Crystals that contain aluminium: minimum direct gaps

We calculated the minimum direct gaps for 16 crystals that contain aluminium with mBJ in VASP 6.6.1, and the results are listed below. Before these calculations, the crystal structures had been relaxed with a different method, PBEsol. Unlike the other columns, the mean atomic mass is not calculated from the crystal structure but from the formula alone.

```
crystal     structure  mean atomic mass (u)  minimum direct gap (eV)
Al2BiAs          P3m1                    84                     0.27
AlIn2SbAs2       Imm2                    88                     0.75
AlInSe3          C2/m                    76                     0.97
Al3GaSb4           Pm                    80                     1.14
InAlSb2           R3m                    96                     1.15
AlB3As4         P-43m                    45                     1.31
AlBiO4        P-42_1m                    50                     1.65
ScAlN2           Pmmn                    25                     1.88
AlGa2P3        P6_3mc                    43                     2.49
Al2AsP            R3m                    40                     2.87
AlGaBN3          P3m1                    25                     4.20
LuScAl2O6        Imm2                    37                     5.08
LaAlO3         P2_1/m                    43                     5.16
Al2SiGeO7          Cm                    24                     5.44
CaHfAl2O6        Imm2                    37                     5.73
Li2AlGaO4        C2/m                    22                     7.03
```

As a general tendency, the minimum direct gap is smaller where the mean atomic mass is higher. LaAlO3 and ScAlN2 go against this. With 43 u, LaAlO3 has the higher mean atomic mass (for ScAlN2 it is 25 u), but the minimum direct gap of LaAlO3, 5.16 eV, is larger than that of ScAlN2, 1.88 eV. Averaged over the 6 crystals that contain oxygen, the minimum direct gap is 5.02 eV. Over all the others, it is 1.70 eV. Of all the crystals in the table, Li2AlGaO4 has the largest minimum direct gap, 7.03 eV, and Al2BiAs has the smallest, 0.27 eV.